Calculated distance to the site's neighbours and change in volume per atom for point defects in crystals that contain tungsten

The values below were calculated, not measured. They cover distance to the site's neighbours and change in volume per atom for 18 point defects in crystals that contain tungsten and were obtained with PET-OMat-S in UPET 0.3.1.

<table>
<tr><th>crystal</th><th>crystal structure</th><th>defect</th><th>mean distance to neighbours (Å)</th><th>change in volume (%)</th></tr>
<tr><td>NbAl10W</td><td>P312</td><td>Cd-doped, cell of 48 atoms</td><td>2.874</td><td>1.1</td></tr>
<tr><td>Ti2WMoSi4</td><td>Pmm2</td><td>Zr-doped, cell of 32 atoms</td><td>2.848</td><td>1.6</td></tr>
<tr><td>Nb4WMo3</td><td>P4/mmm</td><td>Ta-doped, cell of 32 atoms</td><td>2.835</td><td>0.5</td></tr>
<tr><td>WSi2</td><td>I4/mmm</td><td>Sb-doped, cell of 48 atoms</td><td>2.788</td><td>2.0</td></tr>
<tr><td>AlWMo2</td><td>Heusler</td><td>12.5% Hg</td><td>2.784</td><td>1.1</td></tr>
<tr><td>Al5CuWMo</td><td>P4/mmm</td><td>Cr-doped, cell of 32 atoms</td><td>2.778</td><td>-0.5</td></tr>
<tr><td>TiRh2W</td><td>P4/mmm</td><td>12.5% Mo</td><td>2.770</td><td>-0.1</td></tr>
<tr><td>W3MoSi8</td><td>Cmmm</td><td>6.25% Ge</td><td>2.660</td><td>0.8</td></tr>
<tr><td>W2MoSi6</td><td>C222</td><td>25% Nb</td><td>2.654</td><td>1.3</td></tr>
<tr><td>Co3W</td><td>P6_3/mmc</td><td>Ti-doped, cell of 24 atoms</td><td>2.555</td><td>-0.1</td></tr>
<tr><td>RuWSi</td><td>P-62m</td><td>Ge-doped, cell of 27 atoms</td><td>2.410</td><td>0.7</td></tr>
<tr><td>HfWN2</td><td>P-6m2</td><td>11.1% Nb</td><td>2.222</td><td>0.3</td></tr>
<tr><td>TiW2CN2</td><td>P-6m2</td><td>Mo-doped, cell of 24 atoms</td><td>2.179</td><td>-0.2</td></tr>
<tr><td>Zr2W2C3</td><td>R3m</td><td>Fe-doped, cell of 28 atoms</td><td>2.002</td><td>-0.9</td></tr>
<tr><td>Sr2NiWO6</td><td>I4/m</td><td>8.33% N</td><td>1.986</td><td>0.5</td></tr>
<tr><td>WO3</td><td>P6/mmm</td><td>11.1% Ti</td><td>1.949</td><td>0.1</td></tr>
<tr><td>ZnCdW2O8</td><td>P2</td><td>V-doped, cell of 24 atoms</td><td>1.941</td><td>-1.9</td></tr>
<tr><td>W3MoO12</td><td>Pmm2</td><td>V-doped, cell of 32 atoms</td><td>1.855</td><td>-1.1</td></tr>
</table>

At the top of the range in distance to the site's neighbours stood Cd-doped NbAl10W with 2.874 Å, and at the bottom V-doped W3MoO12 with 1.855 Å. On the whole, a larger change in volume per atom went with a larger distance to the site's neighbours in this table.

The comparison of Sr2NiWO6 with 8.33% N with Cr-doped Al5CuWMo ran the other way. With 0.5 % against -0.5 %, Sr2NiWO6 with 8.33% N had the larger change in volume per atom, yet its distance to the site's neighbours of 1.986 Å was smaller than the 2.778 Å of Cr-doped Al5CuWMo. A further case was recorded for W2MoSi6 with 25% Nb and Ta-doped Nb4WMo3. Of the two, W2MoSi6 with 25% Nb had the larger change in volume per atom, at 1.3 % against 0.5 %. Its distance to the site's neighbours, however, was smaller: 2.654 Å for W2MoSi6 with 25% Nb against 2.835 Å for Ta-doped Nb4WMo3. Averaged over the 4 crystals that contain oxygen, the distance to the site's neighbours was 1.933 Å. For the rest it was 2.597 Å.